**Films that contain bismuth, with calculated surface energy and mean nearest-neighbour distance**

Listed below are 8 films that contain bismuth. For each, the surface energy and mean nearest-neighbour distance were calculated with PET-OMAD-S, using UPET.

| crystal | crystal structure | film | surface energy (J/m²) | mean nearest-neighbour distance (Å) |
|---|---|---|---|---|
| Pd2PtBi3(11-20) | R-3c | 11.2 Å | 0.66 | 2.783 |
| NaBiS2(11-20) | R-3m | 12.2 Å | 0.48 | 2.663 |
| BiVO4(101) | I4_1/a | 14.0 Å | 0.46 | 1.806 |
| InAu3BiSb(010) | P2_1/m | 4.1 Å | 0.46 | 2.738 |
| Ga2BiSb(11-20) | R3m | 6.7 Å | 0.43 | 2.669 |
| Al4Bi2SbP(11-20) | P3m1 | 10.8 Å | 0.38 | 2.563 |
| Bi3SbTe5Se(010) | Cm | 4.3 Å | 0.28 | 2.777 |
| InBi(001) | P4/nmm | 19.5 Å | 0.25 | 3.085 |

Among these crystals, the mean nearest-neighbour distance is largest for InBi(001) (3.085 Å). It is smallest for BiVO4(101) (1.806 Å). In this table, the surface energy does not follow the mean nearest-neighbour distance in any clear way. Pd2PtBi3(11-20) and InAu3BiSb(010) have nearly the same mean nearest-neighbour distance, at 2.783 Å and 2.738 Å. Their values of the surface energy differ clearly, at 0.66 J/m² and 0.46 J/m².